### The elastic constant C13 and elastic constant C33 of crystals that contain vanadium

The following table holds the elastic constant C13 and elastic constant C33 of 13 crystals that contain vanadium. Each value was obtained from a PET-OMAD-S calculation in UPET. Whether each of these crystals can actually be made is not settled by such calculations. Some are known only on paper.

```json
[
  {"crystal": "TaVMo2C4", "structure": "R3m", "C13 (GPa)": 227.9, "C33 (GPa)": 477},
  {"crystal": "V6AsN2", "structure": "P312", "C13 (GPa)": 180.7, "C33 (GPa)": 309},
  {"crystal": "Ta3VC2N2", "structure": "P3m1", "C13 (GPa)": 167.5, "C33 (GPa)": 671},
  {"crystal": "V2SiC", "structure": "R-3m", "C13 (GPa)": 142.1, "C33 (GPa)": 390},
  {"crystal": "V4InC3", "structure": "P6_3/mmc", "C13 (GPa)": 129.6, "C33 (GPa)": 330},
  {"crystal": "VGaGeC", "structure": "R3m", "C13 (GPa)": 110.2, "C33 (GPa)": 213},
  {"crystal": "V2Ga", "structure": "I4/mmm", "C13 (GPa)": 100.3, "C33 (GPa)": 248},
  {"crystal": "V2Al", "structure": "I4/mmm", "C13 (GPa)": 95.9, "C33 (GPa)": 216},
  {"crystal": "V2In", "structure": "I4/mmm", "C13 (GPa)": 87.8, "C33 (GPa)": 208},
  {"crystal": "VInCd2As4", "structure": "I-4", "C13 (GPa)": 52.9, "C33 (GPa)": 69},
  {"crystal": "V2O3", "structure": "R-3m", "C13 (GPa)": 47.6, "C33 (GPa)": 40},
  {"crystal": "V2Se5", "structure": "I4/mmm", "C13 (GPa)": 37.0, "C33 (GPa)": 42},
  {"crystal": "YVSe4", "structure": "I4_1/amd", "C13 (GPa)": 36.1, "C33 (GPa)": 96}
]
```

Among these crystals, TaVMo2C4 reaches the highest elastic constant C13. The crystal with the lowest elastic constant C13 is YVSe4. The elastic constant C13 and the elastic constant C33 mostly rise together in this table. One exception is V6AsN2. Its elastic constant C13 of 180.7 GPa exceeds the 142.1 GPa of V2SiC, but its elastic constant C33 (309 GPa) is lower than that of V2SiC (390 GPa). Down the group, the elastic constant C13 follows no single direction: V2Al 95.9 GPa, V2Ga 100.3 GPa, V2In 87.8 GPa.